### Crystals that contain mercury: formation energy, density and mean nearest-neighbour distance from calculations

For 14 crystals that contain mercury we calculated the formation energy, density and mean nearest-neighbour distance with PBE in CP2K, and the table collects the results.

| crystal | formation energy (eV/atom) | density (g/cm³) | mean nearest-neighbour distance (Å) |
|---|---|---|---|
| ZnHg3S4 (Cm) | −0.3180 | 6.5 | 2.4828 |
| ZnHg2SeS2 (I-4m2) | −0.3841 | 6.5 | 2.5177 |
| Zn2Hg3Se2S3 (Cm) | −0.4194 | 6.4 | 2.4595 |
| Cd2HgSeS2 (Imm2) | −0.5178 | 5.7 | 2.6016 |
| VAl4HgSe8 (F-43m) | −0.6723 | 5.1 | 2.5696 |
| HgGeO3 (R-3c) | −0.8553 | 9.3 | 2.0355 |
| TaHg3 (Cu3Au type) | 0.4444 | 15.9 | 3.0707 |
| Na2HgGeO4 (Pmm2) | −1.0591 | 6.3 | 2.1439 |
| Cd2HgTe2Se (I-4m2) | −0.4132 | 6.1 | 2.7986 |
| HgPbTeS (P3m1) | −0.1708 | 6.5 | 2.8064 |
| Hg2Bi (cubic Laves) | 0.1994 | 12.3 | 3.2561 |
| Sr2HgP2 (Ibam) | −0.7713 | 5.2 | 2.8753 |
| ZnCd2HgSe4 (P3m1) | −0.5142 | 5.9 | 2.6171 |
| Hg2BiI (R3m) | −0.1109 | 7.1 | 2.9603 |

If you scan the formation energy column, the top value belongs to TaHg3 with 0.4444 eV/atom and the bottom value to Na2HgGeO4 with −1.0591 eV/atom. In general, a higher formation energy comes with a larger mean nearest-neighbour distance in this table, with some exceptions. Not every pair fits. For ZnHg3S4 the formation energy is −0.3180 eV/atom and for Sr2HgP2 it is −0.7713 eV/atom, so ZnHg3S4 is ahead there. Its mean nearest-neighbour distance, however, is smaller: 2.4828 Å for ZnHg3S4, 2.8753 Å for Sr2HgP2.